Crystals of space group Pmmm and their calculated lattice parameter a and density of states near the Fermi level

The following table gives lattice parameter a and density of states near the Fermi level for 8 crystals of space group Pmmm. The values were obtained from AM05 calculations performed with SIESTA. The mean atomic mass column follows from the formulas and is not an outcome of the calculations.

```
crystal,mean atomic mass (u),a (Å),DOS within 0.2 eV of the Fermi level (states/eV per atom)
LiLaCdSb2,100.4,4.26,0.369
ZrHf3N4,85.3,3.19,0.294
Hf3TiN4,79.9,3.15,0.337
Hf2TiNbN4,69.2,3.11,0.380
Mg2Cd2TeS3,62.2,3.88,0.082
TiNbMo2N4,48.6,3.03,0.589
Zr2TiNbN4,47.4,3.13,0.388
ZrTiH2,35.3,3.03,0.567
```

- For the 5 crystals that contain titanium, the lattice parameter a averages 3.09 Å. The remaining crystals average 3.78 Å.
- In general, the density of states near the Fermi level is lower where the lattice parameter a is larger, although the trend is not strict.
- LiLaCdSb2 and ZrHf3N4 run against this tendency. The lattice parameter a of LiLaCdSb2 is larger (4.26 Å against 3.19 Å), yet its density of states near the Fermi level is higher (0.369 states/eV per atom against 0.294 states/eV per atom).